### Table of volume per atom and density: crystals that contain bismuth

We ran PET-OMat-S+D3(BJ) calculations in UPET 0.3.1 for 16 crystals that contain bismuth, and the table shows the resulting volume per atom and density. Unlike the other columns, the mean atomic mass is worked out from the formula alone.

```
crystal,mean atomic mass (u),volume per atom (Å³),density (g/cm³)
PbBi6Te10 (R-3m),161,33.72,7.9
Bi3SbTe6 (Cm),151,33.38,7.5
BiI3 (R-3),147,42.12,5.8
BiSbTe2Se (R3m),133,30.62,7.2
BiAs3Te3 (Cm),117,27.01,7.2
BiBr3 (P6_322),112,33.44,5.6
BiBr3 (C2/m),112,35.40,5.3
Sr3BiAs (Pm-3m),109,39.19,4.6
Bi4SeS5 (P2_1/m),108,24.67,7.2
Bi2SbAsS4I4 (Pm),104,28.92,6.0
BiBrO (P4/nmm),102,20.69,8.2
AgBiO2 (P6_3/mmc),87,18.41,7.9
AgBiO2 (R-3m),87,18.42,7.9
TiHgBi2O6 (P4mm),76,15.25,8.3
Ca3BiCl3 (Pm-3m),62,30.40,3.4
BiVO4 (I4_1/amd),54,14.56,6.2
```

Crystals with a higher mean atomic mass tend to have a larger volume per atom as well, though not in every case. An example that goes the other way: the mean atomic mass of Bi3SbTe6 (151 u) is higher than that of Sr3BiAs (109 u), and still Bi3SbTe6 has a smaller volume per atom, 33.38 Å³ compared with 39.19 Å³.